### Density and volume per atom of crystals of three elements

The values in the following table, the density and volume per atom of 9 crystals of three elements, were obtained from PBE calculations in SIESTA 5.4.2. The column with the mean atomic mass comes from the formula of each crystal, not from the calculations. Volumes from PBE tend to be slightly larger than measured ones, which makes the densities come out slightly too low.

| crystal | structure | mean atomic mass (u) | density (g/cm³) | volume per atom (Å³) |
|---|---|---|---|---|
| TiWN2 | Imm2 | 65 | 10.822 | 10.0 |
| Al2RhIr | P4/mmm | 87 | 10.564 | 13.7 |
| AlInSe3 | R3c | 76 | 5.240 | 24.0 |
| NaIn5S8 | F-43m | 61 | 4.092 | 24.7 |
| InAgS2 | P-4m2 | 72 | 4.642 | 25.6 |
| Cd2TeSe | P-3m1 | 108 | 6.821 | 26.3 |
| TlBiS2 | R-3m | 119 | 7.010 | 28.3 |
| CaMg2Bi2 | P-3m1 | 101 | 5.427 | 31.0 |
| Ga6InSb7 | R3m | 99 | 5.223 | 31.5 |

- Among these crystals, TiWN2 has the smallest volume per atom, 10.0 Å³, and Ga6InSb7 the largest, 31.5 Å³.
- The mean atomic mass and the volume per atom largely go together: a higher mean atomic mass usually comes with a larger volume per atom.
- One exception is Al2RhIr, which has a higher mean atomic mass than NaIn5S8 (87 u against 61 u) but a smaller volume per atom (13.7 Å³ against 24.7 Å³).
- The same departure appears when Cd2TeSe is set against Ga6InSb7, since Cd2TeSe has the higher mean atomic mass of the two (108 u versus 99 u) while its volume per atom is smaller, at 26.3 Å³ as opposed to 31.5 Å³.